Density of states near the Fermi level and Fermi velocity of crystals of three elements

The density of states near the Fermi level and Fermi velocity of 12 crystals of three elements were calculated with LDA, using SIESTA 5.4.2, and are given in the table. Geometries come from an earlier relaxation with PBEsol.

```
crystal,structure,DOS within 0.2 eV of the Fermi level (states/eV per atom),mean Fermi velocity (×10⁵ m/s)
CuHgPt2,Heusler,0.239,8.113
Zr2CN,P4/mmm,0.249,8.022
PtSiGe,I-4m2,0.458,7.253
LiGaPd2,Heusler,0.430,6.554
Hg2TeS,R-3m,0.484,5.729
TaNbRu2,P4/mmm,0.845,4.138
HfVN2,P-6m2,0.594,3.923
Ti2AlPt,I4/mmm,1.185,3.366
Hf2MnCo,P4/mmm,0.609,2.663
FeCoNi,I4mm,1.180,2.586
MnFeNi2,Pmmm,1.322,2.144
VNiP,half-Heusler,0.893,1.780
```

On the whole, Fermi velocity runs against density of states near the Fermi level: the higher the density of states near the Fermi level, the lower the Fermi velocity, with exceptions. Compare Ti2AlPt and VNiP. Ti2AlPt has a higher density of states near the Fermi level (1.185 states/eV per atom vs 0.893 states/eV per atom), but its Fermi velocity is higher: 3.366 ×10⁵ m/s vs 1.780 ×10⁵ m/s.